Below are 8 crystals of space group P-3m1 with their Debye temperature and elastic constant C44. All values were calculated with PBE using VASP 6.6.1.

| crystal | elastic Debye temperature (K) | C44 (GPa) |
|---|---|---|
| Mg3SO2 | 676.87 | 74 |
| Ge2PbS3 | 315.86 | 55 |
| Ge2PbSe3 | 268.26 | 52 |
| SiSn | 235.80 | 23 |
| Mg3Sb2 | 228.72 | 13 |
| MnCdS2 | 257.19 | 12 |
| Rb3BrCl2 | 152.18 | 12 |
| Cs2TiF6 | 174.14 | 7 |

Of all entries, Mg3SO2 has the highest elastic constant C44, at 74 GPa, and Cs2TiF6 the lowest, at 7 GPa. Crystals with a higher Debye temperature mostly have a higher elastic constant C44 as well. The tendency fails for MnCdS2 and Mg3Sb2. Although MnCdS2 has the higher Debye temperature (257.19 K against 228.72 K), its elastic constant C44 is lower (12 GPa against 13 GPa). For the 3 crystals that contain sulfur, the mean elastic constant C44 is 47 GPa, against 21 GPa for the others.